Formation energy and net spin moment per atom of crystals of space group R32 that contain oxygen

The table lists the formation energy and net spin moment per atom of 13 crystals of space group R32 that contain oxygen, calculated with PBEsol in VASP 6.6.1.

```
crystal,formation energy (eV/atom),net moment per atom (μB)
SrHfFe2O6,-2.1975,0.594
SrHfTi2O6,-3.0467,0.109
VGaO3,-2.1037,0.400
CaZrFe2O6,-2.2299,0.571
NdAl2BO6,-2.6825,0.300
BaHfFe2O6,-2.1271,0.608
LaScFe2O6,-2.3848,0.580
BaFe2SnO6,-1.6192,0.616
CeLu2YO6,-3.5288,0.100
HfFe2PbO6,-1.7432,0.600
BaLaFe2O6,-2.2722,0.658
CaCeFe2O6,-2.3273,0.541
CaHfFe2O6,-2.2309,0.573
```

The net spin moment per atom mostly follows the formation energy, being larger in crystals whose formation energy is higher. The tendency fails for VGaO3 compared with BaLaFe2O6: formation energy -2.1037 eV/atom against -2.2722 eV/atom, yet net spin moment per atom 0.400 μB against 0.658 μB, so its net spin moment per atom is smaller despite its higher formation energy.